The table lists the maximum atomic spin moment and mean nearest-neighbour distance of 7 crystals of two elements. All values were calculated with PBEsol in the unnamed plane-wave code.

```
crystal	structure	max. spin moment of an atom (μB)	mean nearest-neighbour distance (Å)
Cr5Fe	Cmmm	1.34	2.4194
Fe3Ni	Cu3Au type	1.78	2.4588
GdFe5	P6/mmm	6.81	2.4779
CrFe2	P-3m1	1.96	2.4006
GaFe3	Cu3Au type	2.32	2.5444
ErMg	CsCl type	2.42	3.2893
CoS2	Pa-3	0.68	2.2175
```

The mean nearest-neighbour distance and the maximum atomic spin moment tend to rise together. A larger mean nearest-neighbour distance usually comes with a larger maximum atomic spin moment. An exception: Cr5Fe has a larger mean nearest-neighbour distance than CrFe2 (2.4194 Å against 2.4006 Å). Its maximum atomic spin moment is smaller all the same (1.34 μB against 1.96 μB). The mean nearest-neighbour distance is almost equal for Fe3Ni (2.4588 Å) and GdFe5 (2.4779 Å). The maximum atomic spin moment is not: 1.78 μB against 6.81 μB.